### Crystals that contain gallium: Fermi velocities

I calculated the Fermi velocities of 10 crystals that contain gallium with r2SCAN in GPAW, and the table below lists the results. The crystal structures were relaxed beforehand with LDA, not with the method used here. The mean atomic mass is not a result of the calculations. It follows directly from the formula.

| crystal | mean Fermi velocity (×10⁵ m/s) | mean atomic mass (u) |
|---|---|---|
| GaSi (zinc blende) | 8.2 | 48.90 |
| GaSi (CsCl type) | 15.8 | 48.90 |
| GaSi (rock salt) | 14.4 | 48.90 |
| GaSi (NiAs type) | 12.7 | 48.90 |
| GaSi (I-4m2) | 12.5 | 48.90 |
| GaP (NiAs type) | 7.5 | 50.35 |
| GaSbN2 (P-4m2) | 4.4 | 54.87 |
| TiNbGa2 (Pmmm) | 5.2 | 70.05 |
| GaCuSe2 (P4/mmm) | 7.7 | 72.80 |
| Ga2CoRu (P4/mmm) | 4.7 | 74.86 |

The Fermi velocity ranges from 4.4 ×10⁵ m/s for GaSbN2 to 15.8 ×10⁵ m/s for GaSi (CsCl type). Where the mean atomic mass is higher, the Fermi velocity tends to be lower, with some exceptions.

An exception I find is GaCuSe2, whose mean atomic mass (72.80 u) is higher than that of GaSbN2 (54.87 u) while its Fermi velocity (7.7 ×10⁵ m/s) is higher than that of GaSbN2 (4.4 ×10⁵ m/s). I get a mean Fermi velocity of 12.7 ×10⁵ m/s for the 5 crystals that contain silicon and 5.9 ×10⁵ m/s for the remaining ones.